# Comparison of electron affinity, ionisation energy and minimum direct gap across sheets that contain oxygen

Below are the electron affinity, ionisation energy and minimum direct gap of 6 sheets that contain oxygen. Every value was computed with LAK using VASP. Structures were not relaxed in these runs but taken from a prior relaxation with rev-vdW-DF2.

```
crystal	form	electron affinity (eV)	ionisation energy (eV)	minimum direct gap (eV)
ScHO2	2 layers	0.822	5.6	4.782
PbO	single layer	1.782	4.7	2.935
PbHClO	single layer	2.156	6.2	4.066
PbC2O4	2 layers	2.568	5.9	3.346
PdSeO3	2 layers	3.991	5.5	1.700
ZnPtO2	3 layers	4.728	5.9	1.287
```

Crystals with a larger electron affinity mostly show a smaller minimum direct gap, with some exceptions. One exception is PbHClO against PbO: PbHClO has the larger electron affinity (2.156 eV against 1.782 eV), yet its minimum direct gap is larger, at 4.066 eV compared with 2.935 eV. The electron affinity ranges from 0.822 eV for ScHO2 up to 4.728 eV for ZnPtO2.